**Maximum shift of a host atom and outward shift of the neighbours of point defects in crystals that contain copper**

Listed below are 10 point defects in crystals that contain copper together with their maximum shift of a host atom and outward shift of the neighbours, as obtained from calculations with PET-MAD-S 1.6 in UPET 0.3.1.

```
crystal    crystal structure                                                                       defect  max. shift of a host atom (Å)  mean outward shift of neighbours (Å)
CuS                 P6_3/mmc                             Cu-on-S antisite (5-fold site), cell of 36 atoms                           0.10                                   0.1
Al3CuPt                 P3m1                                          Al-on-Cu antisite, cell of 30 atoms                           0.14                                   0.1
ZnCuS2                  P3m1  Zn-on-Cu antisite, +2% biaxial strain in the (0001) plane, cell of 36 atoms                           0.07                                   0.1
Cu2ZnSnS4              I-42m                                          Zn-on-Cu antisite, cell of 32 atoms                           0.06                                   0.0
Cu6PtRh                P-6m2                            Rh-on-Cu antisite (site 1 of 2), cell of 24 atoms                           0.06                                   0.0
Al10CuPt4             I4/mmm                                   Al vacancy (site 1 of 3), cell of 29 atoms                           0.05                                   0.0
TiCu                  P4/mmm                                                 Cu vacancy, cell of 31 atoms                           0.11                                   0.0
MgCu4Sn                F-43m                                          Mg-on-Sn antisite, cell of 24 atoms                           0.05                                   0.0
Cu                       fcc                                                 Cu vacancy, cell of 26 atoms                           0.03                                   0.0
LuCu5                  F-43m                                                 Lu vacancy, cell of 23 atoms                           0.05                                   0.0
```

- The crystals the Al-on-Cu antisite in Al3CuPt and the Cu vacancy in Cu mark the two ends of the range in maximum shift of a host atom, with 0.14 Å and 0.03 Å, respectively.
- Ordering the crystals by maximum shift of a host atom shows that the outward shift of the neighbours mostly follows. Those with a larger maximum shift of a host atom usually have a larger outward shift of the neighbours.
- A counterexample is provided by the Cu vacancy in TiCu and the Zn-on-Cu antisite in ZnCuS2. The former has the larger maximum shift of a host atom, 0.11 Å as opposed to 0.07 Å, but the smaller outward shift of the neighbours, 0.0 Å as opposed to 0.1 Å.